In a series of MACE calculations with MACE-MPA-0, the volume per atom and density were determined for 13 crystals of space group Cmmm, and the table summarizes the outcome. The mean atomic mass is included for comparison. It follows from the formula and is not an outcome of the calculations.

| crystal | volume per atom (Å³) | density (g/cm³) | mean atomic mass (u) |
|---|---|---|---|
| Sr3HfNb2O9 | 13.83 | 6.173 | 51.4 |
| SiTeO4 | 11.17 | 5.444 | 36.6 |
| MgPd3 | 15.78 | 9.040 | 85.9 |
| Ba2CaNb3O9 | 13.90 | 5.874 | 49.2 |
| YScGa2N4 | 11.76 | 5.813 | 41.2 |
| TiNb3O8 | 11.85 | 5.307 | 37.9 |
| AgPt3 | 15.89 | 18.107 | 173.3 |
| TiTa2NbC4 | 10.98 | 10.412 | 68.8 |
| TaRe | 16.33 | 18.673 | 183.6 |
| CaAl8InCo2 | 18.24 | 3.708 | 40.7 |
| CaLi4Ta4PbO14 | 12.31 | 6.873 | 51.0 |
| HfTiNbN3 | 10.83 | 9.230 | 60.2 |
| Sr2ZrHfP4 | 22.88 | 5.160 | 71.1 |

- On the whole, the density is higher where the mean atomic mass is higher, even if not every pair of crystals follows this pattern.
- One pair that departs from this trend is Sr2ZrHfP4 and Ba2CaNb3O9. Although the mean atomic mass of Sr2ZrHfP4 is higher (71.1 u compared with 49.2 u), its density of 5.160 g/cm³ is lower than the 5.874 g/cm³ found for Ba2CaNb3O9.
- The lower density of Sr2ZrHfP4 compared with Ba2CaNb3O9 comes despite its heavier atoms. It follows from the volume per atom, which is 22.88 Å³ for Sr2ZrHfP4 and only 13.90 Å³ for Ba2CaNb3O9, and since density is mass over volume per atom, this is the whole explanation.
- For the 3 crystals that contain tantalum, the mean density is 11.986 g/cm³, and for all other crystals in the table it is 7.386 g/cm³.